Calculated formation energy and density of crystals of space group C2/m

The table below lists the formation energy and density of 12 crystals of space group C2/m, calculated with r2SCAN in VASP.

| crystal | formation energy (eV/atom) | density (g/cm³) |
|---|---|---|
| W3Mo4 | 0.00 | 14.028 |
| Nb2Mo3 | -0.09 | 9.541 |
| NbAl6W | -0.32 | 5.962 |
| HfTaSi4 | -0.39 | 8.421 |
| Ta2MoC3 | -0.45 | 12.517 |
| WMo3N4 | -0.46 | 10.891 |
| Ta2VMoC4 | -0.48 | 11.053 |
| Pb6SeS5 | -0.67 | 7.561 |
| MgVS2 | -1.44 | 3.433 |
| ZrHfNb2S8 | -1.47 | 4.564 |
| Li3In2CoO6 | -1.88 | 5.616 |
| Al3InO6 | -2.88 | 4.516 |

With a density of 14.028 g/cm³, W3Mo4 stands at the top of the set. MgVS2 stands at the bottom, with 3.433 g/cm³. For most pairs of crystals in the table, the one with the higher density also has the higher formation energy. One departure from the trend concerns Ta2VMoC4 and NbAl6W. With 11.053 g/cm³ against 5.962 g/cm³, Ta2VMoC4 has the higher density, but its formation energy (-0.48 eV/atom) is lower than that of NbAl6W (-0.32 eV/atom). Averaged over the 5 crystals that contain molybdenum, the density is 11.606 g/cm³. The remaining crystals average 5.725 g/cm³. ZrHfNb2S8 and Al3InO6 have nearly the same density (4.564 g/cm³ and 4.516 g/cm³), yet their formation energy values differ clearly, at -1.47 eV/atom against -2.88 eV/atom.